# Results for crystals that contain oxygen: density and mean nearest-neighbour distance

For 11 crystals that contain oxygen, the density and mean nearest-neighbour distance were calculated with SevenNet-0 using SevenNet, and the results are given below.

```
crystal	density (g/cm³)	mean nearest-neighbour distance (Å)
Ba3CdSb2O9 (P-3m1)	6.71	2.212
KHf2BiO6 (Pmm2)	8.07	2.156
NaLaHf2O6 (Imm2)	7.59	2.144
ZrSnO4 (P2_1/c)	5.83	2.100
SnO2 (Pbca)	6.32	2.076
Li2AgAuPd2O4 (Pmm2)	7.82	2.071
LiTi2GaO6 (P4/mmm)	3.92	2.069
NaNbO3 (R-3)	4.03	2.011
Ni3SeO6 (R3)	5.75	1.908
Cr2MoO9 (Cmmm)	3.42	1.837
CaZnSi2O6 (C2/c)	3.70	1.746
```

The density ranges from 3.42 g/cm³ for Cr2MoO9 to 8.07 g/cm³ for KHf2BiO6. Most crystals with a higher density also show a larger mean nearest-neighbour distance, although the pattern is not strict. Li2AgAuPd2O4 has a higher density than Ba3CdSb2O9 (7.82 g/cm³ against 6.71 g/cm³), yet its mean nearest-neighbour distance is smaller: 2.071 Å against 2.212 Å.